r2SCAN calculations in VASP gave the ionisation energy and minimum direct gap listed here for 6 films that contain silicon. Structures come from an earlier relaxation with PBE.

| crystal | crystal structure | film | ionisation energy (eV) | minimum direct gap (eV) |
|---|---|---|---|---|
| SiC(110) | zinc blende | 9.3 Å, H-capped | 5.287 | 2.41 |
| SiGe3(10-10) | P6_3mc | 10.4 Å, H-capped | 4.596 | 1.06 |
| SiSn(100) | Pmm2 | 6.4 Å, H-capped | 4.856 | 1.59 |
| SiO2(0001) | P3_121 | 7.4 Å | 8.820 | 4.04 |
| MgSiN2(11-20) | R3m | 9.3 Å | 4.926 | 1.94 |
| SnSiO4(010) | Cmmm | 6.5 Å | 7.884 | 2.05 |

The minimum direct gap ranges from 1.06 eV for SiGe3(10-10) to 4.04 eV for SiO2(0001). A larger minimum direct gap tends to go with a higher ionisation energy. Compare SiC(110) and SnSiO4(010): the minimum direct gap of SiC(110) is larger (2.41 eV against 2.05 eV), but its ionisation energy is lower (5.287 eV against 7.884 eV).